**Table of elastic constant C12, transverse speed of sound, Poisson's ratio and elastic constant C13 for crystals that contain mercury**

Here are calculated elastic constant C12, transverse speed of sound, Poisson's ratio and elastic constant C13 for 14 crystals that contain mercury. The calculations were done with PET-MAD-S 1.6 in UPET.

| crystal | structure | C12 (GPa) | transverse speed of sound (km/s) | Poisson's ratio | C13 (GPa) |
|---|---|---|---|---|---|
| HgSnN2 | R3m | 76.00 | 1.86 | 0.37 | 77.41 |
| MgHg4Te3Se2 | I-4m2 | 25.15 | 1.36 | 0.36 | 36.76 |
| Cd4HgTe5 | R3m | 31.10 | 1.20 | 0.39 | 27.04 |
| Cu2HgSiSe4 | I-42m | 54.98 | 2.02 | 0.32 | 52.05 |
| ZnHg3Te3Se | R3m | 31.96 | 1.23 | 0.38 | 28.27 |
| HgAl2Se4 | I-4 | 24.02 | 2.05 | 0.26 | 31.12 |
| Hg4Te3Se | I-42m | 35.95 | 1.24 | 0.37 | 36.31 |
| ZnHg2Te3 | I-4m2 | 22.32 | 1.48 | 0.34 | 36.18 |
| Hg3SeS2 | I-4m2 | 32.89 | 1.29 | 0.39 | 46.86 |
| MgHg4S5 | I-4m2 | 36.28 | 1.45 | 0.39 | 50.22 |
| Cd3HgTe2Se2 | P3m1 | 34.71 | 1.43 | 0.36 | 29.08 |
| SrHgN | P4_2/mmc | 50.98 | 1.86 | 0.30 | 25.26 |
| CdHg2Te3 | P3m1 | 31.83 | 1.10 | 0.40 | 27.38 |
| MgZn6HgS8 | P3m1 | 52.20 | 2.50 | 0.33 | 43.75 |

Of all entries, MgZn6HgS8 has the highest transverse speed of sound, at 2.50 km/s, and CdHg2Te3 has the lowest, at 1.10 km/s. Crystals with a higher Poisson's ratio mostly have a lower transverse speed of sound, though not in every case. One exception is MgHg4S5: its Poisson's ratio is higher than that of Hg4Te3Se (0.39 against 0.37), yet its transverse speed of sound is higher (1.45 km/s against 1.24 km/s). HgSnN2 and MgHg4Te3Se2 likewise do not fit. Of the two, HgSnN2 has the higher Poisson's ratio, 0.37 as opposed to 0.36, yet I get a transverse speed of sound of 1.86 km/s for HgSnN2, which is higher than the 1.36 km/s of MgHg4Te3Se2. Averaged over the 7 crystals that contain tellurium, the transverse speed of sound is 1.29 km/s, against 1.86 km/s for the rest.